### Crystals that contain arsenic: calculated band gaps

This table gives band gaps for 10 crystals that contain arsenic. The values are not measured. They were calculated with SCAN, using VASP. The crystal structures were relaxed beforehand with a different method, PBEsol. Unlike the other columns, the mean atomic mass is fixed by the formula and needs no calculation.

| crystal | structure | mean atomic mass (u) | band gap (eV) |
|---|---|---|---|
| BAs | zinc blende | 42.9 | 1.4 |
| K2NaGaAs2 | Ibam | 53.5 | 1.3 |
| Al4In8SbAsP10 | Cm | 63.9 | 1.1 |
| PbAsO3 | Fm-3m | 66.0 | 0.6 |
| Ga2InBAs4 | Pm | 70.6 | 0.0 |
| CaMg2BiAs | P3m1 | 74.5 | 0.9 |
| TaNb5As2P4 | Imm2 | 76.6 | 0.0 |
| AlGa6Sb3As4 | R3m | 79.3 | 0.0 |
| AlAg2Pt2As | P4mm | 118.0 | 0.0 |
| CaPb2BiAs | P3m1 | 147.7 | 0.0 |

Crystals with a higher mean atomic mass mostly have a smaller band gap. This is a tendency, not a strict rule. Compare CaMg2BiAs and PbAsO3. CaMg2BiAs has the higher mean atomic mass, 74.5 u against 66.0 u. Its band gap, however, is larger: 0.9 eV against 0.6 eV.